Listed below are the density and density of states near the Fermi level of 15 crystals of four elements, as calculated with PBEsol in the unnamed plane-wave code. The mean atomic mass is not a result of the calculations but follows directly from the chemical formula.

| crystal | density (g/cm³) | DOS within 0.2 eV of the Fermi level (states/eV per atom) | mean atomic mass (u) |
|---|---|---|---|
| Ca2CuCl2O2 (I4/mmm) | 3.7 | 0.123 | 35.2 |
| Nb2VCN2 (Amm2) | 7.6 | 0.491 | 46.1 |
| ZrCrMoN3 (Imm2) | 7.7 | 0.603 | 46.9 |
| Ti3VSi2Ge2 (Pmmm) | 5.7 | 0.666 | 49.5 |
| ZrMo3CN3 (P3m1) | 8.6 | 0.376 | 54.1 |
| Ga2In2AsN3 (R3m) | 6.3 | 0.094 | 60.8 |
| Ga3BSb2N2 (Pm) | 6.2 | 0.222 | 61.4 |
| Ti4ZnPbN2 (P-6m2) | 7.4 | 0.600 | 61.5 |
| AlCoCuRu (P4mm) | 8.6 | 1.169 | 62.6 |
| TaMo3CN3 (P3m1) | 8.9 | 0.585 | 65.4 |
| Ti3TaSi2Ge2 (Pmmm) | 7.2 | 0.612 | 65.7 |
| Hf2NbVN4 (Cm) | 10.9 | 0.269 | 69.6 |
| WMoSi2Ge2 (Amm2) | 9.5 | 0.139 | 80.2 |
| HfWMoN3 (Imm2) | 12.6 | 0.497 | 83.4 |
| Ga2In2Sb3As (R3m) | 5.6 | 0.075 | 101.2 |

The density of states near the Fermi level is highest for AlCoCuRu (1.169 states/eV per atom) and lowest for Ga2In2Sb3As (0.075 states/eV per atom). No clear relation between density of states near the Fermi level and density is apparent in this table. A mean density of states near the Fermi level of 0.130 states/eV per atom is obtained for the 3 crystals that contain gallium, and one of 0.511 states/eV per atom for the rest.